**Results for crystals of the CsCl type that contain ruthenium: elastic constant C11, formation energy and lattice parameter a**

For 9 crystals of the CsCl type that contain ruthenium, elastic constant C11, formation energy and lattice parameter a were calculated with PET-OMat-S using UPET 0.3.1. The results are given below.

```
crystal,C11 (GPa),formation energy (eV/atom),a (Å)
CuRu,229.0,0.443,2.9512
FeRu,243.8,0.173,2.9593
AlRu,282.3,-0.626,3.0051
VRu,285.0,-0.219,3.0057
ZrRu,343.5,-0.652,3.2708
RuGe,375.7,-0.215,3.0354
HfRu,384.1,-0.791,3.2423
TiRu,400.7,-0.745,3.0808
RuSi,493.7,-0.619,2.9359
```

Elastic constant C11 and formation energy tend to move in opposite directions here. Crystals with a higher elastic constant C11 mostly show a lower formation energy. RuGe and AlRu do not follow this tendency. RuGe has the higher elastic constant C11 (375.7 GPa against 282.3 GPa), but its formation energy is higher (-0.215 eV/atom against -0.626 eV/atom). A second exception is RuSi against ZrRu: the elastic constant C11 of RuSi is higher (493.7 GPa against 343.5 GPa), yet its formation energy is higher (-0.619 eV/atom against -0.652 eV/atom). RuSi has the highest elastic constant C11, at 493.7 GPa. CuRu has the lowest, at 229.0 GPa.